Calculations with LDA, carried out in VASP, yielded the volume per atom, band gap and formation energy of the 10 crystals of space group R-3c shown in the table.

```
crystal,volume per atom (Å³),band gap (eV),formation energy (eV/atom)
LaAlO3,10.537,3.9,-3.79
In2O3,12.443,1.3,-1.93
Sr3W2O9,12.649,3.2,-3.00
YAlO3,9.798,5.1,-3.78
YCrO3,10.408,0.2,-3.09
NbCu5,12.157,0.0,0.16
ScAlO3,9.166,4.0,-3.63
Ba3W2O9,14.185,3.4,-3.02
Li2Cl3,17.169,0.0,-1.46
LaYO3,14.730,4.3,-3.81
```

The formation energy ranges from -3.81 eV/atom for LaYO3 to 0.16 eV/atom for NbCu5. A general tendency is observed for the band gap to fall as the formation energy rises. An exception is formed by Sr3W2O9 and YCrO3: Sr3W2O9 has the higher formation energy (-3.00 eV/atom against -3.09 eV/atom), yet its band gap is larger (3.2 eV against 0.2 eV). The mean formation energy is -3.73 eV/atom among the 3 crystals that contain aluminium and -2.31 eV/atom among the others. Measured band gaps are usually larger than those calculated with LDA.